Calculated lattice parameter a, minimum direct gap and density of crystals of space group Pmm2 that contain selenium

The lattice parameter a, minimum direct gap and density of 15 crystals of space group Pmm2 that contain selenium are given below. These values come from calculations with r2SCAN in VASP. The mean atomic masses require no calculation. They are taken from the formulas.

```
crystal,a (Å),minimum direct gap (eV),mean atomic mass (u),density (g/cm³)
MgPbSeS,4.2275,2.120,86,4.67
BeCdSeS,3.7756,2.034,58,4.62
Mg3HgSe2S2,4.1567,1.838,62,4.09
ZnPbSeS,4.0652,1.773,96,5.64
Mg2Cd2Te2SeS,4.3960,1.607,80,4.45
Zn8Te7Se,4.2863,1.534,93,5.59
Cd8Te7Se,4.6044,1.024,117,5.64
ZnCdTeSe,4.2890,1.012,96,5.57
Cd4Te2SeS,4.4538,0.912,102,5.46
Cd4TeSe3,4.4201,0.835,102,5.56
Cd4TeSe2S,4.3721,0.828,96,5.41
Zn3HgTe2Se2,4.2326,0.714,101,6.19
Pb4Te2SeS,4.4390,0.703,149,7.87
Pb8Se5S3,4.3096,0.624,134,7.84
ZnHgSeS,4.0387,0.502,94,6.45
```

Next we compare the minimum direct gap with the density. Crystals with a larger minimum direct gap mostly have a lower density. An example against the trend is ZnPbSeS compared with Cd4TeSe2S. With 1.773 eV against 0.828 eV, ZnPbSeS has the larger minimum direct gap. Its density, however, is higher: 5.64 g/cm³ against 5.41 g/cm³. Compare Zn3HgTe2Se2 and Pb4Te2SeS. Their minimum direct gaps are nearly equal, 0.714 eV and 0.703 eV. Their densities differ clearly, 6.19 g/cm³ against 7.87 g/cm³.